Gap between filled and empty levels and maximum atomic spin moment for a set of point defects in crystals that contain oxygen

This table summarizes calculated values of gap between filled and empty levels and maximum atomic spin moment for 8 point defects in crystals that contain oxygen. Each value comes from DD-r2SCANH, as implemented in the unnamed plane-wave code. Before these calculations, the crystal structures had been relaxed with HSE06.

```
crystal   crystal structure                      defect  gap between filled and empty levels (eV)  max. spin moment of an atom (μB)
Ca2Ga2O5               Ima2   P-doped, cell of 36 atoms                                       3.2                              0.40
GeO2                 P3_121  Mn-doped, cell of 27 atoms                                       5.2                              2.62
YTaO4                  C2/c  Mo-doped, cell of 24 atoms                                       3.0                              0.56
MgVO3                  Cmcm   S-doped, cell of 40 atoms                                       4.9                              0.97
ZrSiO4             I4_1/amd  Bi-doped, cell of 48 atoms                                       2.7                              0.18
LaVO4                P2_1/c   W-doped, cell of 24 atoms                                       3.5                              0.78
Cd5S4O                I-4m2   P-doped, cell of 30 atoms                                       1.3                              0.46
HfNb3O6                 R-3  As-doped, cell of 40 atoms                                       1.3                              0.22
```

Crystals with a larger maximum atomic spin moment tend to have a larger gap between filled and empty levels as well. Among the departures from this tendency is P-doped Cd5S4O. Its maximum atomic spin moment of 0.46 μB exceeds the 0.18 μB of Bi-doped ZrSiO4, whereas its gap between filled and empty levels (1.3 eV) is smaller than the 2.7 eV found for Bi-doped ZrSiO4. The maximum atomic spin moment ranges from 0.18 μB for Bi-doped ZrSiO4 to 2.62 μB for Mn-doped GeO2.